This table holds calculated band gap, volume per atom and formation energy for 9 crystals of space group P-43m. The calculations used r2SCAN as implemented in VASP 6.6.1. The mean atomic mass is not a calculated result. It follows from the formula.

| crystal | band gap (eV) | mean atomic mass (u) | volume per atom (Å³) | formation energy (eV/atom) |
|---|---|---|---|---|
| In4BiP3 | 0.0 | 95.1 | 28.594 | −0.2237 |
| Ta3SiGe4 | 0.0 | 107.7 | 24.125 | 0.8453 |
| Y4Pt4GeSn3 | 0.0 | 130.4 | 23.648 | −1.1041 |
| Be4Te3Se | 2.4 | 62.2 | 21.283 | −0.5553 |
| Zr3HfS8 | 1.3 | 59.1 | 20.576 | −1.5820 |
| Li8Ag4Bi3Sb | 0.0 | 77.2 | 19.110 | −0.4360 |
| LaSc3N4 | 2.5 | 41.2 | 16.189 | −1.7015 |
| V4Fe4BiSb3 | 0.6 | 83.5 | 16.160 | −0.0026 |
| H4BrN | 4.8 | 16.3 | 10.749 | −0.6170 |

In most cases, the mean atomic mass is lower where the band gap is larger. Be4Te3Se has a larger band gap than Zr3HfS8 (2.4 eV against 1.3 eV). Its mean atomic mass is nevertheless higher: 62.2 u against 59.1 u. The mean band gap is 0.2 eV among the 3 crystals that contain bismuth and 1.8 eV among the others.